## Mean nearest-neighbour distance, band gap and effective electron mass of crystals of four elements

We ran PBEsol calculations in Quantum ESPRESSO 7.5 on 8 crystals of four elements, and the table shows the resulting mean nearest-neighbour distance, band gap and effective electron mass. The mean atomic mass in the table was not calculated but simply worked out from each formula.

```
crystal     structure  mean nearest-neighbour distance (Å)  band gap (eV)  mean atomic mass (u)  electron mass (mₑ)
Ga3InCd2O8       R-3m                                2.044           1.36                    48                0.18
Zn2CdBr4F2     I4/mmm                                2.321           1.45                    67                0.25
MgZnPb3Te5         Cm                                2.845           0.36                   135                0.26
CsRbTeSe4          Cm                                2.778           0.82                    95                0.40
Ba2MgB2O6        R-3m                                1.700           4.79                    38                0.48
Sr2CaMoO6       Fm-3m                                2.133           2.08                    41                0.82
ScHf2TaO8         I-4                                2.005           3.77                    59                1.74
Cs2MnH5F         I4mm                                1.972           1.69                    38                2.94
```

As a rule of thumb for this table, a larger mean nearest-neighbour distance goes along with a smaller band gap, though not in every case. Zn2CdBr4F2 and Ga3InCd2O8 break the pattern: Zn2CdBr4F2 has the larger mean nearest-neighbour distance of the two (2.321 Å versus 2.044 Å), and still its band gap (1.45 eV) is larger than that of Ga3InCd2O8 (1.36 eV). For the 4 crystals that contain oxygen, the band gap averages 3.00 eV, whereas the other crystals come to 1.08 eV on average.